Table of band gap and electron affinity for films that contain selenium

For 16 films that contain selenium, the band gap and electron affinity were calculated with HSEsol using VASP, and the results are given below. Before these calculations, all structures had been relaxed with r2SCAN.

| crystal | crystal structure | film | band gap (eV) | electron affinity (eV) |
|---|---|---|---|---|
| ZnHgTeSe(11-20) | R3m | 8.6 Å | 1.679 | 4.238 |
| Cd2Pb3Se5(010) | C2/m | 12.0 Å | 1.637 | 3.530 |
| InAgSe2(110) | I-42d | 6.4 Å | 2.233 | 4.114 |
| InCuSeS(010) | Cc | 11.9 Å | 1.451 | 4.324 |
| Zn5TeSeS3(010) | Imm2 | 3.9 Å | 2.777 | 2.945 |
| MgZnSe2(10-10) | R-3m | 5.5 Å | 1.859 | 3.824 |
| GeSnTeSe(11-20) | R3m | 4.2 Å | 1.384 | 3.793 |
| MgZn3CdSe5(100) | Imm2 | 8.2 Å | 2.696 | 3.695 |
| NaCrSe2(11-20) | R-3m | 7.3 Å | 0.953 | 4.156 |
| Pb5Se2S3(010) | Immm | 12.2 Å | 1.738 | 3.187 |
| Cd2Hg3Te3Se2(010) | Cm | 4.6 Å | 2.205 | 3.630 |
| MgCdSe2(11-20) | R-3m | 7.9 Å | 1.355 | 4.301 |
| Cd5TeSe2S2(100) | I-4m2 | 4.3 Å | 2.356 | 3.579 |
| GeSn2Te2Se(11-20) | P3m1 | 8.5 Å | 1.146 | 3.999 |
| HfSiSe(100) | P4/nmm | 7.2 Å | 0.198 | 4.620 |
| InCuSe2(110) | I-42d | 8.1 Å | 1.545 | 4.228 |

Of all entries, Zn5TeSeS3(010) has the largest band gap (2.777 eV) and HfSiSe(100) the smallest (0.198 eV). A larger electron affinity is, as a rule, accompanied by a smaller band gap. InAgSe2(110) departs from this pattern relative to Cd2Pb3Se5(010). Its electron affinity is larger, 4.114 eV against 3.530 eV, while its band gap is larger, 2.233 eV against 1.637 eV. The same holds for ZnHgTeSe(11-20) and GeSnTeSe(11-20): although the electron affinity of ZnHgTeSe(11-20) is larger, at 4.238 eV against 3.793 eV for GeSnTeSe(11-20), the band gap of ZnHgTeSe(11-20) is larger, at 1.679 eV against 1.384 eV. The 4 crystals that contain zinc have a mean band gap of 2.253 eV, the others one of 1.517 eV. InAgSe2(110) and NaCrSe2(11-20) have nearly the same electron affinity, 4.114 eV and 4.156 eV, but clearly different band gaps, 2.233 eV and 0.953 eV.